Below are minimum direct gaps for 11 crystals that contain sulfur, as obtained from calculations with TPSS in VASP. All structures were first relaxed with PBE and then used as input. Mean atomic mass is given for reference and is fixed by the formula of each crystal.

| crystal | minimum direct gap (eV) | mean atomic mass (u) |
|---|---|---|
| ZrHf2TiS8 (C222) | 0.21 | 63 |
| LiTaS2 (P6_3/mmc) | 0.77 | 63 |
| ScTaPb2S6 (C2/m) | 0.78 | 83 |
| Li2TaNbS6 (R3) | 0.99 | 48 |
| Zn3TeSeS (Cm) | 1.19 | 72 |
| Zn3CdS4 (R3m) | 1.64 | 55 |
| Mg3Zn5Se7S (Pm) | 1.81 | 62 |
| Mg5TeSe3S (Imm2) | 2.16 | 52 |
| ZnS (zinc blende) | 2.21 | 49 |
| Mg2SeS (P-4m2) | 2.96 | 40 |
| SiS2 (I-42d) | 3.51 | 31 |

Minimum direct gap and mean atomic mass tend to move in opposite directions here. Crystals with a larger minimum direct gap mostly show a lower mean atomic mass. Compared with Li2TaNbS6, Mg3Zn5Se7S has a larger minimum direct gap (1.81 eV against 0.99 eV) but a higher mean atomic mass (62 u against 48 u), contrary to the tendency.